Calculated surface energy, ionisation energy, maximum atomic spin moment and electron affinity of 10 films that contain nickel are collected in the table. All values were obtained with PBE in VASP 6.6.1.

```
crystal         crystal structure    film  surface energy (J/m²)  ionisation energy (eV)  max. spin moment of an atom (μB)  electron affinity (eV)
Sr2NiWO6(100)                I4/m   5.6 Å                   0.82                    4.21                              1.46                     3.6
Ni2O3(0001)                  R-3c   4.4 Å                   0.69                    5.42                              1.33                     5.1
NiWO4(001)                   P2/c   7.4 Å                   1.17                    6.59                              1.56                     6.0
MgNiO2(11-20)                R-3m   4.5 Å                   1.75                    3.90                              1.18                     3.8
Ga2NiSe4(101)               I-42m   4.9 Å                   0.35                    5.28                              1.02                     5.2
La2NiSnO6(010)             P2_1/c   5.8 Å                   0.94                    4.53                              1.50                     3.9
NiAs2O6(11-20)              P-31m   4.9 Å                   0.94                    7.12                              1.55                     6.3
LiNiO2(100)                  C2/m   4.8 Å                   0.64                    6.63                              0.64                     6.4
Sr2NiMoO6(100)               I4/m  11.1 Å                   0.90                    4.96                              1.51                     4.8
TiNiO3(0001)                  R-3   4.6 Å                   1.70                    2.30                              1.53                     2.2
```

Values of the electron affinity lie between 2.2 eV, for TiNiO3(0001), and 6.4 eV, for LiNiO2(100). Where the electron affinity is larger, the ionisation energy is usually higher too. MgNiO2(11-20) departs from this trend. Its electron affinity is larger than that of Sr2NiWO6(100) (3.8 eV against 3.6 eV), yet its ionisation energy is lower (3.90 eV against 4.21 eV).